**Table of Debye temperatures for crystals that contain magnesium**

The table lists the Debye temperatures of 14 crystals that contain magnesium, calculated with AM05 in SIESTA. No calculation enters the mean atomic mass, which follows from the formula.

| crystal | structure | mean atomic mass (u) | elastic Debye temperature (K) |
|---|---|---|---|
| BaMg2Bi2 | P-3m1 | 120.8 | 198.58 |
| BaMg2Sb2 | P-3m1 | 85.9 | 251.13 |
| NaMgBi | P4/nmm | 85.4 | 176.37 |
| Mg2Pb | antifluorite | 85.3 | 237.82 |
| MgAg | CsCl type | 66.1 | 304.92 |
| Mg3ZnSe4 | P-43m | 56.8 | 253.21 |
| NaMgSb | P4/nmm | 56.4 | 238.01 |
| Mg2Sn | antifluorite | 55.8 | 320.72 |
| MgZnIn4O8 | F-43m | 48.4 | 430.31 |
| Mg2ZnCdO4 | Pm | 36.3 | 389.80 |
| MgGeN2 | R3m | 31.2 | 561.87 |
| Mg2SiSnO6 | Cm | 29.1 | 463.34 |
| Mg2Si | antifluorite | 25.6 | 571.74 |
| MgO | rock salt | 20.2 | 920.04 |

Crystals with a higher mean atomic mass mostly have a lower Debye temperature. Compare BaMg2Sb2 and Mg2Pb: the mean atomic mass is 85.9 u against 85.3 u, the Debye temperature 251.13 K against 237.82 K, so BaMg2Sb2 combines a higher mean atomic mass with a Debye temperature that is higher. The tendency also fails for MgAg and NaMgSb. Although the mean atomic mass of MgAg is higher (66.1 u against 56.4 u), its Debye temperature is higher (304.92 K against 238.01 K for NaMgSb). The Debye temperature ranges from 176.37 K for NaMgBi to 920.04 K for MgO. The Debye temperature averages 550.87 K over the 4 crystals that contain oxygen and 311.44 K over all others.